Entropy at 298 K, formation energy, Poisson's ratio and c-axis thermal expansion coefficient at 300 K across crystals of space group P3m1 that contain antimony

This table brings together 8 crystals of space group P3m1 that contain antimony and reports their entropy at 298 K, formation energy, Poisson's ratio and c-axis thermal expansion coefficient at 300 K, which we compute with PET-OMAD-S in UPET.

| crystal | entropy at 298 K (J/(K·mol of atoms)) | formation energy (eV/atom) | Poisson's ratio | c-axis thermal expansion coefficient at 300 K (×10⁻⁶/K) |
|---|---|---|---|---|
| NaLi5Sb2 | 30.0 | −0.596 | 0.198 | 27.58 |
| Ga3SbP2 | 31.3 | −0.248 | 0.272 | 1.46 |
| Ga4SbAs3 | 35.6 | −0.239 | 0.263 | 8.89 |
| Al3Sb2P | 30.1 | −0.202 | 0.286 | 5.31 |
| Ga2SbAs | 36.9 | −0.186 | 0.260 | 1.79 |
| AlInSbAs | 36.8 | −0.158 | 0.292 | 5.62 |
| AlGa2Sb3 | 37.2 | −0.118 | 0.263 | 4.97 |
| Al2GaSb3 | 35.2 | −0.118 | 0.257 | 4.00 |

- A higher formation energy usually goes with a higher entropy at 298 K, although the trend is not strict.
- Al2GaSb3 and Ga2SbAs run against this trend: Al2GaSb3 has the higher formation energy (−0.118 eV/atom against −0.186 eV/atom), yet its entropy at 298 K is lower, 35.2 J/(K·mol of atoms) against 36.9 J/(K·mol of atoms).
- A mean formation energy of −0.149 eV/atom characterizes the 4 crystals that contain aluminium, while the remaining crystals average −0.317 eV/atom.